## Computed density of states near the Fermi level and Fermi velocity, crystals that contain lutetium

Given: the density of states near the Fermi level and Fermi velocity of 6 crystals that contain lutetium, as calculated with rSCAN in GPAW. A separate method, PBEsol, was used to relax the structures first. The mean atomic mass needs no calculation of the crystal. The formula gives it.

| crystal | DOS within 0.2 eV of the Fermi level (states/eV per atom) | mean Fermi velocity (×10⁵ m/s) | mean atomic mass (u) |
|---|---|---|---|
| BaLu2Ta (P-6m2) | 1.22 | 2.894 | 167.1 |
| BaLu2Hf (P-6m2) | 0.93 | 3.266 | 166.4 |
| BaLu2Zr (P-6m2) | 1.04 | 2.916 | 144.6 |
| LiLu2Pt (Heusler) | 0.69 | 3.320 | 138.0 |
| BaLu2Ti (P-6m2) | 1.04 | 3.002 | 133.8 |
| LuH2 (fluorite) | 0.18 | 7.737 | 59.0 |

As a tendency, the density of states near the Fermi level is lower where the Fermi velocity is higher. Of these, BaLu2Ta has the highest density of states near the Fermi level (1.22 states/eV per atom) and LuH2 the lowest density of states near the Fermi level (0.18 states/eV per atom).